**Calculated electron affinity and band gap of films with (10-10) faces**

The table below lists the electron affinity and band gap of 9 films with (10-10) faces, calculated at the PBE+D3 level with CP2K. All structures were first relaxed at the PBE level.

```
crystal          crystal structure                     film  electron affinity (eV)  band gap (eV)
SiC(10-10)                wurtzite         10.7 Å, H-capped                     2.1          2.866
AlN(10-10)                       –  14 Å, Al at the surface                     3.0          2.688
MgTe(10-10)               wurtzite                   12.0 Å                     3.7          2.334
GaAs(10-10)               wurtzite                   10.6 Å                     4.1          0.845
Zn3Te2Se(10-10)                  –  11 Å, Se at the surface                     4.1          1.393
MgZnO2(10-10)                 R-3m                    3.5 Å                     4.2          1.363
Zn3Te2S(10-10)                   –   11 Å, S at the surface                     4.3          1.233
CdS(10-10)                wurtzite                   10.9 Å                     4.5          1.463
GaInBiI(10-10)              P6_3mc                   13.2 Å                     4.5          0.307
```

The data suggest that the band gap is generally smaller for crystals with a larger electron affinity. This does not hold for every pair. CdS(10-10) has the larger electron affinity (4.5 eV against 4.1 eV for GaAs(10-10)), yet its band gap is larger: 1.463 eV against 0.845 eV.